# Computed values of ionisation energy, electron affinity and minimum direct gap for films with (001) faces

Listed here are the ionisation energy, electron affinity and minimum direct gap of 6 films with (001) faces, each value calculated with PBE in VASP. Before the calculations, the crystal structures had been relaxed with PBEsol.

| crystal | crystal structure | film | ionisation energy (eV) | electron affinity (eV) | minimum direct gap (eV) |
|---|---|---|---|---|---|
| CsI(001) | rock salt | 11.4 Å | 5.4 | 1.450 | 4.0 |
| SiGe(001) | C2/c | 5.6 Å, H-capped | 5.3 | 3.150 | 2.2 |
| HfO2(001) | rutile | 8.0 Å | 5.2 | 1.999 | 3.2 |
| Cd2P3I(001) | C2/c | 3.7 Å | 4.9 | 3.558 | 1.5 |
| Si(001) | Cmcm | 6.3 Å, H-capped | 4.5 | 3.792 | 0.8 |
| SnTe(001) | rock salt | 12.6 Å | 3.9 | 3.557 | 0.4 |

In this table the largest electron affinity belongs to Si(001), with 3.792 eV, and the smallest electron affinity to CsI(001), with 1.450 eV. As a rule, the minimum direct gap falls as the electron affinity rises in this table, though not in every case. One deviation concerns Cd2P3I(001) and SnTe(001): with 3.558 eV against 3.557 eV, Cd2P3I(001) has the larger electron affinity, yet its minimum direct gap, 1.5 eV, is larger than the 0.4 eV of SnTe(001).